### Crystals of two elements: density of states near the Fermi level and maximum zone-centre phonon frequency without LO shift

The table below holds density of states near the Fermi level and maximum zone-centre phonon frequency without LO shift for 16 crystals of two elements. All values were calculated with PBEsol using SIESTA 5.4.2.

```
crystal            DOS within 0.2 eV of the Fermi level (states/eV per atom)  max. phonon at Γ, no LO shift (cm⁻¹)
Si3Pb (P-4m2)                                                           0.07                                   446
ZnN (zinc blende)                                                       0.75                                   435
LiSi (Fd-3m)                                                            0.40                                   379
AlMo (Cmmm)                                                             0.56                                   366
CoS (NiAs type)                                                         0.80                                   336
InP (I4/mcm)                                                            0.55                                   287
CaAl2 (I4/mmm)                                                          0.47                                   270
NiSn (NiAs type)                                                        0.52                                   266
TiCu (R-3m)                                                             1.10                                   262
ScAs (rock salt)                                                        0.13                                   247
TiAu2 (I4/mmm)                                                          0.61                                   223
NbGe2 (I4/mmm)                                                          0.31                                   223
CuBi (NiAs type)                                                        0.39                                   220
TaW (Cmme)                                                              0.67                                   202
GaSb (rock salt)                                                        0.55                                   126
InTe (rock salt)                                                        0.47                                    90
```

Density of states near the Fermi level and maximum zone-centre phonon frequency without LO shift show no consistent trend here. TiCu has the highest density of states near the Fermi level in the table, 1.10 states/eV per atom. Si3Pb has the lowest, 0.07 states/eV per atom.